# Density and volume per atom for a set of crystals of space group P-43m

The table below lists the density and volume per atom of 11 crystals of space group P-43m, calculated with PBE in VASP.

| crystal | density (g/cm³) | volume per atom (Å³) |
|---|---|---|
| ZrCl5 | 1.52 | 49.0 |
| AlO4 | 2.39 | 12.6 |
| GaP4 | 2.40 | 26.8 |
| H4BrN | 2.41 | 11.2 |
| Zn3BH4 | 3.66 | 12.0 |
| Si3GeC4 | 3.90 | 10.9 |
| Ge7I | 4.63 | 28.5 |
| MgZn3Te4 | 4.93 | 30.8 |
| Nb3B5 | 5.05 | 13.7 |
| Zn3BeTe4 | 5.34 | 27.8 |
| BaPt4I | 7.89 | 36.6 |

Of all entries, BaPt4I has the highest density (7.89 g/cm³), while ZrCl5 has the lowest (1.52 g/cm³). No clear tendency links the volume per atom to the density in this table. A density in g/cm³ is 1.6605 times the mean atomic mass in u divided by the volume per atom in Å³.